Below are 7 crystals that contain fluorine. The densities of states near the Fermi level shown for them are LDA results from SIESTA. The atoms were not relaxed in these runs. That step had been done before, with r2SCAN. One column is different. The mean atomic mass comes from the formula, not from the calculations.

| crystal | mean atomic mass (u) | DOS within 0.2 eV of the Fermi level (states/eV per atom) |
|---|---|---|
| Hg2SnF6 (P-62m) | 70.43 | 0.12 |
| Cd2NF (P-3m1) | 64.46 | 0.21 |
| CaFeSbF (P4/nmm) | 59.17 | 0.30 |
| CaFePF (P4/nmm) | 36.47 | 0.47 |
| CaFeAsF (P4/nmm) | 47.46 | 0.51 |
| Ba2FeF6 (I4/mmm) | 49.39 | 0.60 |
| ZrCoF6 (Fm-3m) | 33.02 | 0.92 |

The mean atomic mass and the density of states near the Fermi level tend to go opposite ways. A higher mean atomic mass usually comes with a lower density of states near the Fermi level. There can be exceptions. Ba2FeF6 and CaFePF break the pattern. The mean atomic mass of Ba2FeF6 is higher: 49.39 u against 36.47 u. But its density of states near the Fermi level is higher: 0.60 states/eV per atom against 0.47 states/eV per atom. ZrCoF6 has the highest density of states near the Fermi level here, 0.92 states/eV per atom. Hg2SnF6 has the lowest, 0.12 states/eV per atom. Now follow one group down the periodic table: CaFePF 0.47 states/eV per atom, CaFeAsF 0.51 states/eV per atom, CaFeSbF 0.30 states/eV per atom. Only one element changes. The density of states near the Fermi level does not move in one direction all the way.